The table lists formation energy and density for 12 crystals that contain hafnium. All values were calculated with r2SCAN in the unnamed plane-wave code.

| crystal | formation energy (eV/atom) | density (g/cm³) |
|---|---|---|
| Hf4CN3 (I4/mmm) | -1.75 | 13.5 |
| Hf6C5N (C2/m) | -1.32 | 12.8 |
| Hf2Zn (I4/mmm) | -0.20 | 12.0 |
| HfAg3 (P6_3/mmc) | 0.19 | 11.3 |
| HfCo4Ge6 (I-42m) | -0.17 | 8.8 |
| ZrHf2SnO8 (Pmm2) | -3.23 | 8.5 |
| ZrHfTiAlN (Amm2) | -1.06 | 7.4 |
| Zr3HfO8 (Pmmm) | -3.70 | 7.3 |
| ZrHfMo2Si4 (Pmm2) | -0.35 | 7.3 |
| Sr2HfSiO6 (Fm-3m) | -3.38 | 6.8 |
| HfSi2 (fluorite) | 0.29 | 6.4 |
| HfSi4C5 (P3m1) | -0.23 | 5.1 |

No clear tendency links the formation energy to the density in these data. The mean formation energy is -3.44 eV/atom for the 3 crystals that contain oxygen and -0.51 eV/atom for all others.

Whether each crystal can be made is not determined by calculations of this kind. Some are known only on paper.